Calculated mean nearest-neighbour distance and Debye temperature for crystals of three elements

Listed below are 15 crystals of three elements together with their mean nearest-neighbour distance and Debye temperature, each obtained from a MACE-MPA-0 calculation in MACE.

| crystal | mean nearest-neighbour distance (Å) | elastic Debye temperature (K) |
|---|---|---|
| NdAlAu (P6_3/mmc) | 2.87 | 225.22 |
| GaBiTe3 (C2/m) | 2.87 | 126.12 |
| Pd2RhIr (C2/m) | 2.74 | 367.22 |
| ZrPtGe (half-Heusler) | 2.68 | 291.44 |
| NbAl2Ni (Heusler) | 2.63 | 348.14 |
| Os4GeSn3 (R3) | 2.54 | 295.18 |
| Pt6SiGe2 (P-6) | 2.49 | 157.72 |
| Ru8Si7Ge (Cm) | 2.46 | 514.15 |
| NaFe2S4 (P2/m) | 2.35 | 300.46 |
| NiPtSi (Pm) | 2.33 | 293.58 |
| Hf4TiC5 (Immm) | 2.28 | 598.90 |
| FeNiO2 (P4/mmm) | 2.15 | 527.27 |
| RuMo3N4 (P-6m2) | 2.15 | 600.12 |
| Cr3WN4 (P-6m2) | 2.06 | 607.29 |
| TaNbO4 (P2_1/c) | 2.04 | 451.51 |

There is a general tendency for the mean nearest-neighbour distance to be smaller where the Debye temperature is higher, although the pattern is not strict. Pd2RhIr and Pt6SiGe2 illustrate an exception: the Debye temperature of Pd2RhIr (367.22 K) is higher than that of Pt6SiGe2 (157.72 K), but the mean nearest-neighbour distance of Pd2RhIr (2.74 Å) is larger than that of Pt6SiGe2 (2.49 Å).

Splitting the table, the 3 entries that contain platinum average 247.58 K in Debye temperature, compared with 413.46 K for the others. The Debye temperature ranges from 126.12 K for GaBiTe3 up to 607.29 K for Cr3WN4.